Here you find 12 point defects in crystals that contain thallium with their maximum gap near the Fermi level and defect formation energy, each calculated with r2SCAN in VASP.

| crystal | crystal structure | defect | max. gap near the Fermi level (eV) | defect formation energy (eV) |
|---|---|---|---|---|
| LaTlSe2 | R-3m | La vacancy, cell of 27 atoms | 2.09 | 8.621 |
| YTlS2 | R-3m | Y-on-Tl antisite, cell of 28 atoms | 1.82 | -0.094 |
| CsKTl2O2 | P-1 | Cs interstitial, cell of 37 atoms | 1.62 | 1.681 |
| Tl2O | – | Tl vacancy, sheet, cell of 35 atoms | 1.24 | 0.564 |
| TlPbI3 | Cmcm | I vacancy (site 2 of 2), cell of 29 atoms | 1.16 | 2.679 |
| NaTlO2 | R-3m | Na vacancy, cell of 27 atoms | 1.07 | 4.444 |
| Tl2HgSiTe4 | I-42m | Si vacancy, cell of 31 atoms | 0.81 | 1.952 |
| Ba2TlPCl2 | P-6m2 | Cl-on-P antisite, cell of 24 atoms | 0.69 | -3.158 |
| LuTlSe2 | R-3m | O interstitial, cell of 29 atoms | 0.65 | -1.075 |
| InTlTe2 | I4/mcm | Te interstitial, cell of 33 atoms | 0.58 | 1.727 |
| Tl3SbS3 | R3m | Sb vacancy, cell of 27 atoms | 0.44 | 3.554 |
| Tl3AsSe3 | R3m | As-on-Se antisite, cell of 28 atoms | 0.40 | 1.684 |

The defect formation energy and the maximum gap near the Fermi level show no clear relation in this table. The Cs interstitial in CsKTl2O2 (1.681 eV) and the As-on-Se antisite in Tl3AsSe3 (1.684 eV) hardly differ in defect formation energy. Their maximum gap near the Fermi level values, 1.62 eV and 0.40 eV, differ clearly.